The following table covers 12 crystals of space group P3m1. The isotopically pure lattice thermal conductivity at 300 K and minimum optical phonon frequency given there were calculated in UPET with PET-OMat-S.

| crystal | lattice thermal conductivity at 300 K, single isotopes (W/(m K)) | min. optical phonon at Γ (cm⁻¹) |
|---|---|---|
| InAlN2 | 78.88 | 148 |
| Al3GaIn2N6 | 62.51 | 60 |
| MgZnO2 | 43.67 | 132 |
| In2AsP | 30.21 | 46 |
| Al2SbP | 26.80 | 68 |
| Al3SbP2 | 24.36 | 58 |
| Ga6SbP5 | 16.86 | 38 |
| MgZn3S4 | 15.51 | 54 |
| Ga2SbAs | 12.26 | 45 |
| ZnCd3S4 | 8.11 | 36 |
| SiGe2Pb3 | 7.63 | 34 |
| ZnCd3Se4 | 4.35 | 31 |

Of the crystals in the table, InAlN2 has the highest isotopically pure lattice thermal conductivity at 300 K, at 78.88 W/(m K), and ZnCd3Se4 has the lowest isotopically pure lattice thermal conductivity at 300 K, at 4.35 W/(m K). The isotopically pure lattice thermal conductivity at 300 K and the minimum optical phonon frequency tend to rise together: crystals with a higher isotopically pure lattice thermal conductivity at 300 K mostly show a higher minimum optical phonon frequency.

An exception can be seen in In2AsP, whose isotopically pure lattice thermal conductivity at 300 K (30.21 W/(m K)) is higher than that of Al3SbP2 (24.36 W/(m K)), while its minimum optical phonon frequency (46 cm⁻¹) is lower than that of Al3SbP2 (58 cm⁻¹). Averaged over the 3 crystals that contain indium, the isotopically pure lattice thermal conductivity at 300 K is 57.20 W/(m K). For the remaining crystals it is 17.73 W/(m K).